The mean nearest-neighbour distance, formation energy and density of 11 crystals that contain strontium were determined by PET-MAD-S 1.6 calculations in UPET and are presented below.

```
crystal	structure	mean nearest-neighbour distance (Å)	formation energy (eV/atom)	density (g/cm³)
SrHfAs6	Cm	2.5768	-0.43	6.57
SrSnS3	R3m	2.7386	-0.91	4.15
BaSrMg4As4	P-3m1	2.8093	-1.16	3.96
BaSrMg4Sb4	P-3m1	3.0016	-0.96	4.28
NaSrP	P-62m	3.0126	-1.01	3.10
Sr3SeS2	P-3m1	3.0497	-2.47	3.92
Sr2MgSb2	Cmc2_1	3.0584	-1.14	4.31
SrHfBi2Sb2	Aem2	3.0680	-0.38	8.53
Sr2PBr	R-3m	3.0917	-1.89	3.73
SrLa	Cmmm	3.7770	0.13	4.42
SrLa	CsCl type	3.7934	0.15	4.48
```

The highest formation energy in the table, 0.15 eV/atom, belongs to SrLa (CsCl type), and the lowest, -2.47 eV/atom, to Sr3SeS2. With some exceptions, the crystals with a higher density also show a higher formation energy.

One departure from the trend concerns SrHfAs6 and SrLa (Cmmm): the density of SrHfAs6 is higher (6.57 g/cm³ versus 4.42 g/cm³), yet its formation energy (-0.43 eV/atom) is lower than that of SrLa (Cmmm) (0.13 eV/atom). Although BaSrMg4As4 and Sr3SeS2 have nearly the same density (3.96 g/cm³ and 3.92 g/cm³), their formation energy differs clearly, at -1.16 eV/atom and -2.47 eV/atom.